### Table of mean nearest-neighbour distance and Young's modulus for crystals that contain gallium

Here are 10 crystals that contain gallium. For each I give the mean nearest-neighbour distance and Young's modulus as I calculated them at the SevenNet-l3i5 level with SevenNet.

| crystal | structure | mean nearest-neighbour distance (Å) | Young's modulus (GPa) |
|---|---|---|---|
| Ga2O3 | R-3c | 1.95 | 218 |
| ScAlGaInO6 | R3 | 1.97 | 215 |
| YGaO3 | P6_3cm | 2.01 | 181 |
| Ga2InSbN4 | P-42m | 2.05 | 95 |
| Sc2AlGa3N6 | C2/m | 2.10 | 237 |
| Sc4Al2GaInN8 | Cmmm | 2.12 | 305 |
| GaInAsN | I2_12_12_1 | 2.18 | 69 |
| AlGa4As4N | I-4m2 | 2.36 | 72 |
| Ga5InSb3P3 | Cm | 2.49 | 71 |
| Al2GaSb2As | Cm | 2.58 | 54 |

The Young's modulus ranges from 54 GPa for Al2GaSb2As up to 305 GPa for Sc4Al2GaInN8. There is a loose tendency for crystals with a higher Young's modulus to have a smaller mean nearest-neighbour distance. One case that goes against this is Sc4Al2GaInN8 and ScAlGaInO6: Sc4Al2GaInN8 has the higher Young's modulus of the two (305 GPa against 215 GPa), yet its mean nearest-neighbour distance of 2.12 Å is larger than the 1.97 Å of ScAlGaInO6. The 3 crystals that contain scandium have a mean Young's modulus of 252 GPa. For the others it is 109 GPa.